This table collects calculated minimum direct gaps for 9 crystals that contain sulfur. The method throughout is B3LYP, and the program is VASP 6.6.1. Before these calculations, the structures had been relaxed with another method, PBE. The mean atomic mass listed here follows from the formula alone and is not an output of the calculations.

```json
[
  {"crystal": "MgZn4S5 (I-4m2)", "minimum direct gap (eV)": 3.67, "mean atomic mass (u)": 44.6},
  {"crystal": "CdPbS2 (P3m1)", "minimum direct gap (eV)": 3.05, "mean atomic mass (u)": 95.9},
  {"crystal": "CsFeS2 (Immm)", "minimum direct gap (eV)": 2.94, "mean atomic mass (u)": 63.2},
  {"crystal": "CeSO (half-Heusler)", "minimum direct gap (eV)": 2.76, "mean atomic mass (u)": 62.7},
  {"crystal": "CdZnS2 (P3m1)", "minimum direct gap (eV)": 2.74, "mean atomic mass (u)": 60.5},
  {"crystal": "ZrTiS4 (P2_1/m)", "minimum direct gap (eV)": 1.93, "mean atomic mass (u)": 44.6},
  {"crystal": "ZrTiS4 (P4/nbm)", "minimum direct gap (eV)": 1.60, "mean atomic mass (u)": 44.6},
  {"crystal": "Cd3Te2S (I-4m2)", "minimum direct gap (eV)": 1.57, "mean atomic mass (u)": 104.1},
  {"crystal": "Ge4SeS7 (R3m)", "minimum direct gap (eV)": 1.28, "mean atomic mass (u)": 49.5}
]
```

No clear connection between the mean atomic mass and the minimum direct gap can be seen in these data. The largest minimum direct gap in the table belongs to MgZn4S5 (3.67 eV). The smallest minimum direct gap belongs to Ge4SeS7 (1.28 eV).